Here we collect 7 crystals of space group Immm that contain nitrogen and list their lattice parameter b and lattice parameter a. All values were calculated with PET-OMAD-S, using UPET 0.3.1.

| crystal | b (Å) | a (Å) |
|---|---|---|
| La3Ti2N3O4 | 3.999 | 3.8530 |
| ZrV4N5 | 4.165 | 2.9876 |
| Ti4VCN4 | 4.178 | 2.9743 |
| Al2InN3 | 4.328 | 2.9991 |
| Nb3CN2 | 4.370 | 3.1197 |
| Nb5C2N3 | 4.386 | 3.1115 |
| Zr4HfN5 | 4.539 | 3.2081 |

Knowing the lattice parameter a of a crystal here tells you little about its lattice parameter b. If we sort the table by lattice parameter a, La3Ti2N3O4 comes out on top with 3.8530 Å and Ti4VCN4 at the bottom with 2.9743 Å.